## Films that contain caesium: ionisation energy, mean nearest-neighbour distance and band gap

This table summarises the ionisation energy, mean nearest-neighbour distance and band gap of 10 films that contain caesium. The values are not measured but were calculated with PBEsol in the unnamed plane-wave code.

| crystal | crystal structure | film | ionisation energy (eV) | mean nearest-neighbour distance (Å) | band gap (eV) |
|---|---|---|---|---|---|
| Cs2CuAuO2(010) | C2/m | 11.6 Å | 2.4 | 2.1990 | 0.9 |
| Cs2Pt3Se2S2(110) | Fmm2 | 5.6 Å | 3.5 | 2.5313 | 0.3 |
| Cs2NF(100) | Imm2 | 7.4 Å | 4.1 | 2.5485 | 0.7 |
| CsCd4P3(11-20) | R-3m | 4.3 Å | 3.4 | 2.6204 | 1.1 |
| Cs2PtBr6(110) | – | 8 Å, Br at the surface | 6.4 | 2.7242 | 1.6 |
| Cs2O(001) | Pnnm | 8.4 Å | 1.5 | 2.7287 | 0.2 |
| Cs2TeCl6(111) | Fm-3m | 18.1 Å | 6.1 | 2.7868 | 2.6 |
| Cs4CdAsP(11-20) | R3m | 6.2 Å | 1.8 | 3.0211 | 0.5 |
| Cs3Rb3IBr2Cl3(100) | Cmm2 | 8.7 Å | 5.1 | 3.4246 | 3.7 |
| Cs3RbI2Br2(10-10) | R-3m | 6.0 Å | 4.8 | 3.4593 | 3.1 |

As a rule, though with some exceptions, the crystals with a higher ionisation energy are also those with a larger band gap. Cs2Pt3Se2S2(110) departs from this trend. Its ionisation energy is higher than that of Cs2CuAuO2(010) (3.5 eV against 2.4 eV), yet its band gap is smaller (0.3 eV against 0.9 eV). At the extremes of the table are Cs3Rb3IBr2Cl3(100), whose band gap of 3.7 eV is the largest band gap listed, and Cs2O(001), whose band gap of 0.2 eV is the smallest band gap.